Films with (110) faces: calculated ionisation energy and electron affinity

The table below collects the ionisation energy and electron affinity of 7 films with (110) faces, all of which were calculated at the HSE06 level with VASP 6.6.1. The geometries entering these calculations stem from an earlier relaxation with PBEsol.

```
crystal,crystal structure,film,ionisation energy (eV),electron affinity (eV)
MgScGa(110),–,"9 Å, Sc at the surface",4.2,3.8
ZnTe(110),zinc blende,8.6 Å,5.7,3.0
Pb2SeS(110),P4mm,9.2 Å,4.7,3.4
GeS2(110),I-42d,5.9 Å,7.4,4.3
Pb4Se3S(110),P4/mmm,6.0 Å,4.7,2.8
NaBr(110),rock salt,4.2 Å,7.0,2.0
SiC(110),zinc blende,"6.2 Å, H-capped",5.8,2.4
```

Across the table, the electron affinity and the ionisation energy appear largely unrelated.